Crystals of space group P-1: mean nearest-neighbour distance and density

The table below lists the mean nearest-neighbour distance and density of 12 crystals of space group P-1, all calculated with HSE06+D3 in VASP.

| crystal | mean nearest-neighbour distance (Å) | density (g/cm³) |
|---|---|---|
| H11C16N3 | 1.1585 | 1.39 |
| H4C8N | 1.1683 | 1.38 |
| H2C8SNF3 | 1.2969 | 1.83 |
| H2C10SO2F4 | 1.3082 | 1.89 |
| PH2SeC8F3 | 1.3466 | 2.22 |
| P2H2C9S2Cl2 | 1.4364 | 1.87 |
| As2H2C9S2Cl2 | 1.4513 | 2.29 |
| HgH4C3I2N | 1.5525 | 4.08 |
| Al2Si4O11 | 1.6264 | 2.56 |
| NbS3 | 2.2293 | 4.12 |
| BiSbS4 | 2.3559 | 5.24 |
| ZrHfTi2S8 | 2.4439 | 4.07 |

Sorted from the highest density to the lowest density, the list starts with BiSbS4 at 5.24 g/cm³ and ends with H4C8N at 1.38 g/cm³. There is a tendency in the table: a larger mean nearest-neighbour distance mostly comes with a higher density. Compare ZrHfTi2S8 with NbS3. Although ZrHfTi2S8 has a larger mean nearest-neighbour distance (2.4439 Å versus 2.2293 Å), its density is lower (4.07 g/cm³ versus 4.12 g/cm³). If we split the table into the 8 crystals that contain carbon and the rest, the mean density comes out at 2.12 g/cm³ and 4.00 g/cm³ respectively.